**Computed defect formation energy and maximum shift of a host atom of point defects in crystals that contain magnesium**

Listed below are 8 point defects in crystals that contain magnesium. For each, the defect formation energy and maximum shift of a host atom were calculated with MACE-MPA-0, using MACE.

\begin{tabular}{lrrrr}
\hline
crystal & crystal structure & defect & defect formation energy (eV) & max. shift of a host atom (Å) \\
\hline
Mg2BeSeS2 & P3m1 & Se-on-S antisite (next to 3 Be and 1 Mg), cell of 24 atoms & -0.03 & 0.11 \\
Mg4Zn3O7 & C2/m & Zn vacancy (site 2 of 2), cell of 55 atoms & 1.76 & 0.16 \\
Mg4Si3SnN8 & P-4 & Mg vacancy (site 3 of 3), cell of 31 atoms & 5.12 & 0.27 \\
Li2MgPb & Heusler & Li vacancy, cell of 31 atoms & 0.71 & 0.30 \\
MgAu & CsCl type & N interstitial, cell of 33 atoms & 1.15 & 0.51 \\
Mg2SiGeN4 & Pc & Ge-on-N antisite (site 2 of 4), cell of 32 atoms & 5.27 & 0.57 \\
CaMg3H8 & Immm & Mg vacancy (site 2 of 2), cell of 23 atoms & 2.93 & 0.80 \\
MgAlInO4 & Imma & O vacancy (next to 2 Al, 1 In and 1 Mg), cell of 27 atoms & 5.39 & 0.83 \\
\hline
\end{tabular}

The maximum shift of a host atom mostly rises with the defect formation energy. Crystals with a higher defect formation energy usually show a larger maximum shift of a host atom. The Zn vacancy in Mg4Zn3O7 and the Li vacancy in Li2MgPb form an exception. The defect formation energy of the Zn vacancy in Mg4Zn3O7 is 1.76 eV, against 0.71 eV for the Li vacancy in Li2MgPb. The maximum shift of a host atom of the Zn vacancy in Mg4Zn3O7 is 0.16 Å, which is smaller than the 0.30 Å of the Li vacancy in Li2MgPb. The Mg vacancy in Mg4Si3SnN8 and the N interstitial in MgAu form one more exception. With 5.12 eV, the Mg vacancy in Mg4Si3SnN8 has a higher defect formation energy than the N interstitial in MgAu with 1.15 eV. Even so, the Mg vacancy in Mg4Si3SnN8 has a smaller maximum shift of a host atom, at 0.27 Å against 0.51 Å. The largest value of the defect formation energy is 5.39 eV, for the O vacancy in MgAlInO4. The smallest is -0.03 eV, for the Se-on-S antisite in Mg2BeSeS2. Defect energies are given for neutral defects. The reference for exchanged atoms is the pure elements.